Volume per atom and density for crystals of space group I-4m2

For a first look at crystals of space group I-4m2, the table shows the volume per atom and density of 11 of them, as calculated with GFN1-xTB in tblite. One column is different from the rest: the mean atomic mass follows from the formula and is not a calculated result.

```
crystal      mean atomic mass (u)  volume per atom (Å³)  density (g/cm³)
Al2Ga3As5                   63.77                23.065              4.6
Al2Ga2InAs5                 68.28                23.396              4.8
In5AsP4                     77.29                26.878              4.8
Al5GaIn2As8                 64.60                22.707              4.7
Be4CdTe5                    78.65                23.647              5.5
CdPb4Se5                   133.61                35.520              6.2
Al3Ga2P5                    37.53                21.810              2.9
Al5AsP4                     33.37                21.475              2.6
Si3GeSn2                    65.72                25.744              4.2
In5SbAs4                    99.55                29.404              5.6
Ga5AsP4                     54.74                22.777              4.0
```

Of all the crystals in the table, CdPb4Se5 has the largest volume per atom, 35.520 Å³, and Al5AsP4 has the smallest, 21.475 Å³. Crystals with a higher mean atomic mass mostly have a larger volume per atom as well. The trend is not followed by Al2Ga2InAs5 and Si3GeSn2. The mean atomic mass of Al2Ga2InAs5 is higher (68.28 u, against 65.72 u for Si3GeSn2), while the volume per atom of Al2Ga2InAs5, at 23.396 Å³, is smaller than the 25.744 Å³ of Si3GeSn2. We can split the table into two groups: 5 crystals that contain aluminium, with a mean volume per atom of 22.491 Å³, and the rest, with a mean of 27.328 Å³. For Al5AsP4 21.475 Å³, Ga5AsP4 22.777 Å³, In5AsP4 26.878 Å³, where one element moves down its group and the rest stays the same, the volume per atom grows from each crystal to the next.